Worked example with crystals of space group P-6m2 and their Drude plasma energy, product of resistivity and mean free path and density of states near the Fermi level

We calculated the Drude plasma energy, product of resistivity and mean free path and density of states near the Fermi level for 10 crystals of space group P-6m2 and collected the results in the table below. The method was r2SCAN, and the program was the unnamed code.

```
crystal,Drude plasma energy (eV),resistivity × mean free path (×10⁻¹⁶ Ω m²),DOS within 0.2 eV of the Fermi level (states/eV per atom)
Pt3Ir,6.8,4.96,1.71
CuRu3,6.7,6.40,0.71
V2CN,5.2,7.99,0.55
ZrWGe2,4.6,10.26,0.85
TiTaN2,4.3,11.38,0.44
ZrTaN2,4.4,13.05,0.36
TiTaC2,4.9,13.25,0.27
HfTaN2,4.5,13.46,0.32
RuMoGe,4.9,13.99,0.35
W2P3,3.1,26.17,0.23
```

The product of resistivity and mean free path was largest for W2P3 at 26.17 ×10⁻¹⁶ Ω m² and smallest for Pt3Ir at 4.96 ×10⁻¹⁶ Ω m². The product of resistivity and mean free path and the density of states near the Fermi level tended to move in opposite directions. Crystals whose product of resistivity and mean free path was larger mostly had a density of states near the Fermi level that was lower. The trend did not hold for every pair. RuMoGe had the larger product of resistivity and mean free path (13.99 ×10⁻¹⁶ Ω m² against 13.25 ×10⁻¹⁶ Ω m²), yet its density of states near the Fermi level (0.35 states/eV per atom) was higher than that of TiTaC2 (0.27 states/eV per atom). For the series TiTaN2 11.38 ×10⁻¹⁶ Ω m², ZrTaN2 13.05 ×10⁻¹⁶ Ω m², HfTaN2 13.46 ×10⁻¹⁶ Ω m², we replaced one element by the next one down its group. The product of resistivity and mean free path went up at every step.